# Mean nearest-neighbour distance and minimum direct gap for sheets that contain selenium

For this exercise, 7 sheets that contain selenium were calculated with PBEsol+D3 in GPAW, and the table gives their mean nearest-neighbour distance and minimum direct gap.

\begin{tabular}{lrrr}
\hline
crystal & form & mean nearest-neighbour distance (Å) & minimum direct gap (eV) \\
\hline
Al2SeS & 4 layers & 2.37 & 2.342 \\
GaTlTeSe & single layer & 2.63 & 1.485 \\
Ga2TeSe & single layer & 2.49 & 1.288 \\
GaInSeS & parallel, Se over S & 2.49 & 1.274 \\
SnSeS & turned 180°, Se over Se & 2.62 & 1.169 \\
SnSe2 & 3 layers & 2.71 & 0.898 \\
BiSbTe2Se & turned 180°, Te over Te & 2.98 & 0.671 \\
\hline
\end{tabular}

The largest mean nearest-neighbour distance in the table is that of BiSbTe2Se, at 2.98 Å. At the other end stands Al2SeS, with 2.37 Å. On the whole, the mean nearest-neighbour distance decreases as the minimum direct gap increases. A case that runs against it is GaTlTeSe, whose minimum direct gap of 1.485 eV exceeds the 1.274 eV of GaInSeS, while its mean nearest-neighbour distance of 2.63 Å is larger than the value for GaInSeS, 2.49 Å.